**Films with (100) faces: calculated ionisation energy and band gap**

This table gives the ionisation energy and band gap of 14 films with (100) faces, as obtained from HSE06@PBE calculations carried out in GPAW. The geometries entering these calculations come from a prior relaxation with r2SCAN.

```
crystal	crystal structure	film	ionisation energy (eV)	band gap (eV)
ZrO2(100)	P4_2/nmc	3.6 Å	7.305	5.413
MgTaNbO6(100)	P-42_1m	4.7 Å	9.182	5.054
ZnCd2Se2S(100)	I-4m2	4.2 Å	6.321	2.864
Cd2TeSe(100)	Pmn2_1	4.5 Å	6.064	2.662
NaSbO3(100)	Pnma	8.2 Å	7.522	2.567
Cd3SeS2(100)	Imm2	6.3 Å	6.409	2.519
ZrHfS4(100)	I-4m2	5.1 Å	6.890	2.412
Si3Sn(100)	Pmn2_1	6.0 Å, H-capped	5.133	2.036
Cd6TeS5(100)	C2	18.9 Å	6.242	1.899
AlInAs2(100)	Pmn2_1	8.3 Å	5.548	1.872
Cs2PdI6(100)	I4/mmm	4.6 Å	6.373	1.770
CdBiS2Br(100)	C2/m	13.3 Å	5.743	1.757
GaAlAs2(100)	Pmn2_1	12.2 Å	5.516	1.622
SiGe4(100)	C2/m	17.2 Å, H-capped	4.730	1.289
```

Of all entries, ZrO2(100) shows the largest band gap, at 5.413 eV, while SiGe4(100) shows the smallest band gap, at 1.289 eV. In most cases, a higher ionisation energy goes together with a larger band gap. The trend does not hold for ZrHfS4(100) and ZnCd2Se2S(100). Although ZrHfS4(100) has the higher ionisation energy of the two (6.890 eV against 6.321 eV), its band gap is smaller than that of ZnCd2Se2S(100) (2.412 eV against 2.864 eV). The 3 crystals that contain oxygen have a mean band gap of 4.345 eV, compared with 2.064 eV for the remaining crystals.